Calculated minimum direct gaps for crystals that contain magnesium

Below are 9 crystals that contain magnesium. We calculated their minimum direct gaps with PBE, using FLEUR MaX-R8.1. Before these calculations, the structures were relaxed with a different method, PBEsol. The mean atomic mass does not come from the calculations. You can get it from the formula alone.

| crystal | mean atomic mass (u) | minimum direct gap (eV) |
|---|---|---|
| Mg3H3N (Pm-3m) | 12.85 | 3.617 |
| Mg2SiO4 (spinel) | 20.10 | 5.047 |
| Mg3P2 (P-3m1) | 26.97 | 1.838 |
| Mg3Zn2O5 (R-3m) | 28.37 | 2.474 |
| Mg2BrCl3 (P-6m2) | 39.14 | 2.962 |
| MgZn3S4 (P3m1) | 43.59 | 2.357 |
| MgZnSe2 (R-3m) | 61.91 | 0.690 |
| Mg2ZnCdSe4 (R-3m) | 67.79 | 0.747 |
| Mg3Te2Se (P-3m1) | 67.85 | 1.479 |

MgZnSe2 has the smallest minimum direct gap of all entries. Mg2SiO4 has the largest minimum direct gap. Crystals with a larger minimum direct gap tend to have a lower mean atomic mass. The trend is not strict. For Mg2BrCl3 the minimum direct gap is 2.962 eV, for Mg3P2 it is 1.838 eV. So Mg2BrCl3 has the larger minimum direct gap. But the mean atomic mass of Mg2BrCl3 (39.14 u) is higher than that of Mg3P2 (26.97 u). Group the crystals by whether they contain selenium. The 3 that do have a mean minimum direct gap of 0.972 eV. Those that do not have a mean of 3.049 eV.